The table below lists the net spin moments per atom of 14 crystals that contain iron, as calculated with r2SCAN in VASP 6.6.1. These calculations start from structures relaxed in a preceding step with PBE. No calculation is needed for the mean atomic mass, since it follows from the formula alone.

```
crystal      structure  net moment per atom (μB)  mean atomic mass (u)
FeCoPt2          I-4m2                     1.474                126.23
Fe2W          P6_3/mmc                     1.648                 98.51
ZnFeNiAu          Pmm2                     0.899                 94.22
TlFe3Se3        P6_3/m                     1.005                 86.98
Zn2FePd         P4/mmm                     0.635                 73.26
Fe3CoNi5Pd3       Pmm2                     1.357                 69.93
FeHI          P6_3/mmc                     1.117                 61.25
FeCo3           P4/mmm                     2.065                 58.16
Fe2CoNi           P2/m                     2.049                 57.33
Fe4Ni           I4/mmm                     2.317                 56.41
NaFeAs          P4/nmm                     0.000                 51.25
FeCo2Si        Heusler                     1.497                 50.45
SrFeNO2         P4/mmm                     0.541                 37.89
MnFe3B4             Pm                     0.998                 33.21
```

In this table, net spin moment per atom and mean atomic mass show no clear relation to each other. With net spin moment per atom values of 1.005 μB and 0.998 μB, TlFe3Se3 and MnFe3B4 are close in this respect, but their mean atomic mass values of 86.98 u and 33.21 u set them clearly apart. For the 5 entries that contain cobalt, the net spin moment per atom averages 1.688 μB, compared with 1.018 μB for all other entries. Looking at the net spin moment per atom column, Fe4Ni stands at the top with 2.317 μB, whereas NaFeAs, at 0.000 μB, has the smallest net spin moment per atom of the table.